The densities of states near the Fermi level of crystals that contain selenium from calculation

I ran TPSS calculations in VASP for 10 crystals that contain selenium, and the table gives their densities of states near the Fermi level. The crystal structures used here had been relaxed beforehand with PBE+D3(BJ). Unlike the other columns, the mean atomic mass follows from the formula alone and needs no calculation.

| crystal | structure | mean atomic mass (u) | DOS within 0.2 eV of the Fermi level (states/eV per atom) |
|---|---|---|---|
| YNbSe4 | P-6m2 | 82.95 | 1.13 |
| WSnSe2S2 | P3m1 | 87.44 | 0.23 |
| NbSe2 | CdI2 type | 83.62 | 0.54 |
| HfReSeS3 | P3m1 | 89.98 | 0.46 |
| LuNbSe4 | P-6m2 | 97.29 | 1.06 |
| SnSeS | R3m | 76.58 | 0.31 |
| PtSe2 | CdI2 type | 117.67 | 0.24 |
| Pt2Se3S | Cm | 109.86 | 0.18 |
| TaWTeSe3 | P3m1 | 121.55 | 0.64 |
| ReWSeS3 | P3m1 | 90.87 | 0.41 |

Across the table, the mean atomic mass and the density of states near the Fermi level vary without a clear pattern between them.